### Crystals of space group C2/m that contain tellurium: calculated volume per atom and lattice parameter b

For 11 crystals of space group C2/m that contain tellurium, the volume per atom and lattice parameter b were calculated with r2SCAN+D3(BJ) using GPAW 26.7.0, and the results are collected in the following table.

| crystal | volume per atom (Å³) | b (Å) |
|---|---|---|
| Bi2Sb2Te5S | 32.4 | 4.267 |
| AlTe | 31.4 | 4.092 |
| GaTe | 30.3 | 4.082 |
| TaPt2Te6 | 26.6 | 3.940 |
| TeSe2 | 31.8 | 3.918 |
| Hf3Te2Se2S2 | 26.4 | 3.776 |
| HfTeS | 27.1 | 3.761 |
| NbTe2 | 26.1 | 3.659 |
| Hf2VTe2S4 | 24.9 | 3.543 |
| MoTeSe | 23.0 | 3.411 |
| W2TeS3 | 19.7 | 3.255 |

Sorting the crystals by lattice parameter b reveals a general tendency for the volume per atom to be larger where the lattice parameter b is larger. The trend does not hold for every pair. For GaTe the lattice parameter b is 4.082 Å, larger than the 3.918 Å of TeSe2, but the volume per atom of GaTe is 30.3 Å³, which is smaller than the 31.8 Å³ found for TeSe2. At 32.4 Å³, the volume per atom of Bi2Sb2Te5S is largest among these crystals, and at 19.7 Å³, that of W2TeS3 is smallest.